For 10 films that contain phosphorus I computed the minimum direct gap and ionisation energy with LAK in VASP, and the results are collected in the table below. These calculations start from structures that had already been relaxed with PBE.

```json
[
  {"crystal": "AlP(10-10)", "crystal structure": "wurtzite", "film": "16.8 Å", "minimum direct gap (eV)": 2.65, "ionisation energy (eV)": 6.1},
  {"crystal": "BP(11-20)", "crystal structure": "wurtzite", "film": "4.8 Å", "minimum direct gap (eV)": 1.09, "ionisation energy (eV)": 6.1},
  {"crystal": "GaP(110)", "crystal structure": "zinc blende", "film": "11.7 Å", "minimum direct gap (eV)": 2.45, "ionisation energy (eV)": 5.8},
  {"crystal": "In2PN(11-20)", "crystal structure": "P3m1", "film": "7.8 Å", "minimum direct gap (eV)": 0.97, "ionisation energy (eV)": 5.5},
  {"crystal": "Al4InAs2P3(11-20)", "crystal structure": "R3m", "film": "6.0 Å", "minimum direct gap (eV)": 0.90, "ionisation energy (eV)": 5.7},
  {"crystal": "Al2SbP(11-20)", "crystal structure": "R3m", "film": "12.4 Å", "minimum direct gap (eV)": 1.58, "ionisation energy (eV)": 5.1},
  {"crystal": "AlInP2(11-20)", "crystal structure": "R3m", "film": "8.1 Å", "minimum direct gap (eV)": 2.33, "ionisation energy (eV)": 5.9},
  {"crystal": "Al2AsP(11-20)", "crystal structure": "P3m1", "film": "9.9 Å", "minimum direct gap (eV)": 2.41, "ionisation energy (eV)": 5.9},
  {"crystal": "K4ZnP2(11-20)", "crystal structure": "R-3m", "film": "5.7 Å", "minimum direct gap (eV)": 0.66, "ionisation energy (eV)": 2.2},
  {"crystal": "GaAlP2(11-20)", "crystal structure": "R3m", "film": "3.9 Å", "minimum direct gap (eV)": 2.73, "ionisation energy (eV)": 6.2}
]
```

The minimum direct gap spans from 0.66 eV for K4ZnP2(11-20) up to 2.73 eV for GaAlP2(11-20). As a rough rule in this table, the minimum direct gap is larger for crystals whose ionisation energy is higher, although not every pair follows it. The trend breaks for BP(11-20) relative to GaP(110), where a higher ionisation energy (6.1 eV rather than 5.8 eV) comes with a minimum direct gap that is smaller, namely 1.09 eV rather than 2.45 eV. For BP(11-20) and GaAlP2(11-20) the ionisation energy is practically the same (6.1 eV and 6.2 eV), whereas the minimum direct gap comes out at 1.09 eV and 2.73 eV respectively. Taking only the 6 crystals that contain aluminium, the average minimum direct gap is 2.10 eV, compared with 1.29 eV for those that do not.